Calculations with SevenNet-0 in SevenNet were carried out for 11 point defects in crystals that contain cobalt. The table gives the resulting defect formation energy and maximum shift of a host atom.

| crystal | crystal structure | defect | defect formation energy (eV) | max. shift of a host atom (Å) |
|---|---|---|---|---|
| CoNi3MoSi7 | R3m | Co interstitial, cell of 37 atoms | −0.50 | 2.45 |
| ZrCo2 | cubic Laves | N interstitial, cell of 25 atoms | −0.39 | 0.45 |
| CoNi3Si8 | I4/mmm | Si vacancy, cell of 23 atoms | 0.57 | 0.24 |
| HfTiCo2Sb2 | R3m | Co vacancy (next to 1 Hf, 4 Sb and 3 Ti), cell of 23 atoms | 1.13 | 0.23 |
| CoNiSi4 | P4/mmm | H interstitial, cell of 25 atoms | 0.73 | 0.20 |
| CoNi2Si6 | P-3m1 | Si-on-Ni antisite, cell of 36 atoms | 2.45 | 0.14 |
| Al2CoCu | P4/mmm | Al-on-Cu antisite, cell of 32 atoms | 0.51 | 0.12 |
| Co3NiSi4 | R3 | Si vacancy (next to 6 Co, 1 Ni and 6 Si), cell of 31 atoms | 1.22 | 0.12 |
| AlCoCu | P3m1 | Co vacancy, cell of 26 atoms | 1.26 | 0.07 |
| Ti2MnCo | Heusler | Ti vacancy, cell of 31 atoms | 2.88 | 0.07 |
| CoRh | R-3m | Co vacancy, cell of 31 atoms | 1.15 | 0.02 |

The highest defect formation energy in the table belongs to the Ti vacancy in Ti2MnCo, at 2.88 eV. The lowest belongs to the Co interstitial in CoNi3MoSi7, at −0.50 eV. The maximum shift of a host atom and the defect formation energy tend to move in opposite directions: where the maximum shift of a host atom is larger, the defect formation energy is mostly lower. The Co vacancy in HfTiCo2Sb2 and the Al-on-Cu antisite in Al2CoCu run against this tendency. The Co vacancy in HfTiCo2Sb2 has the larger maximum shift of a host atom of the two (0.23 Å against 0.12 Å), yet its defect formation energy is higher (1.13 eV against 0.51 eV). Another exception concerns the Si-on-Ni antisite in CoNi2Si6 and the Co vacancy in CoRh. Of the two, the Si-on-Ni antisite in CoNi2Si6 has the larger maximum shift of a host atom, 0.14 Å as opposed to 0.02 Å. Its defect formation energy, however, is higher than that of the Co vacancy in CoRh, at 2.45 eV against 1.15 eV.